## Table of density, density of states near the Fermi level and formation energy for crystals of space group Pmmn that contain copper

All values in the table were calculated with r2SCAN using VASP 6.6.1. They cover the density, density of states near the Fermi level and formation energy of 7 crystals of space group Pmmn that contain copper.

```
crystal,density (g/cm³),DOS within 0.2 eV of the Fermi level (states/eV per atom),formation energy (eV/atom)
AlCu3,7.5,0.300,-0.20
Cu3Ge,8.8,0.267,0.01
Cu3Sn,9.1,0.256,0.03
Cu3Ag,9.5,0.315,0.10
CuAg2Sn,9.5,0.275,0.08
Cu3Bi,10.3,0.357,0.18
Cu3Pb,10.6,0.276,0.17
```

Cu3Pb has the highest density in the table (10.6 g/cm³), and AlCu3 has the lowest density (7.5 g/cm³). Where the formation energy is higher, the density is usually higher too. Cu3Bi and Cu3Pb do not follow this: Cu3Bi has the higher formation energy (0.18 eV/atom against 0.17 eV/atom), but its density is lower (10.3 g/cm³ against 10.6 g/cm³). Cu3Ge 8.8 g/cm³, Cu3Sn 9.1 g/cm³, Cu3Pb 10.6 g/cm³: with one element moving down its group, the density grows at every step.